With rev-vdW-DF2 in Quantum ESPRESSO, the maximum shift of a host atom and gap between filled and empty levels were calculated for 6 point defects in crystals that contain sulfur, and the table collects the results.

| crystal | crystal structure | defect | max. shift of a host atom (Å) | gap between filled and empty levels (eV) |
|---|---|---|---|---|
| GeSb2S4 | R3m | S vacancy (site 1 of 4), cell of 27 atoms | 0.896 | 0.054 |
| BiSCl | Pnma | Ar interstitial, cell of 25 atoms | 0.679 | 1.737 |
| PbS | P6_3mc | S vacancy, cell of 35 atoms | 0.135 | 0.153 |
| WMoTe2S2 | P3m1 | Li interstitial, cell of 25 atoms | 0.086 | 0.000 |
| W3MoS8 | Pmm2 | W vacancy (site 3 of 3), cell of 23 atoms | 0.082 | 0.000 |
| WS2 | P6_3/mmc | W vacancy, cell of 23 atoms | 0.081 | 0.000 |

The 3 crystals that contain tungsten have a mean gap between filled and empty levels of 0.000 eV, the others one of 0.648 eV. Where the maximum shift of a host atom is larger, the gap between filled and empty levels is mostly larger too. An exception is the S vacancy in GeSb2S4: its maximum shift of a host atom is larger than that of the Ar interstitial in BiSCl (0.896 Å against 0.679 Å), yet its gap between filled and empty levels is smaller (0.054 eV against 1.737 eV).